**Overview of volume per atom, density and density of states near the Fermi level for crystals that contain carbon**

Below are 11 crystals that contain carbon with their volume per atom, density and density of states near the Fermi level, as calculated in VASP 6.6.1 with PBE.

```
crystal    structure  volume per atom (Å³)  density (g/cm³)  DOS within 0.2 eV of the Fermi level (states/eV per atom)
Cr4MoAs4C       P3m1                 13.29            7.689                                                      0.714
HfAlC2        P4/mmm                 11.54            8.259                                                      0.606
V3WC4          Pm-3m                  9.44            8.458                                                      0.562
TaMo3C4         Cmmm                 10.63           10.088                                                      0.552
TiCrAlC        P-3m1                 12.46            4.624                                                      0.481
Hf3C2            R3m                 15.06           12.337                                                      0.452
Nb2Si3C5         R3m                 12.01            4.566                                                      0.360
SrAg4TeC         R3m                 21.53            7.258                                                      0.261
Hf4NbC5         R-3m                 12.26           11.742                                                      0.231
Ge3Sn3C2         R3m                 20.58            6.031                                                      0.211
ZrHf3C4         R-3m                 12.67           11.051                                                      0.142
```

The density ranges from 4.566 g/cm³ for Nb2Si3C5 up to 12.337 g/cm³ for Hf3C2. There is no clear pattern linking the volume per atom to the density in this table. Density in g/cm³ is 1.6605 times the mean atomic mass in u divided by the volume per atom in Å³.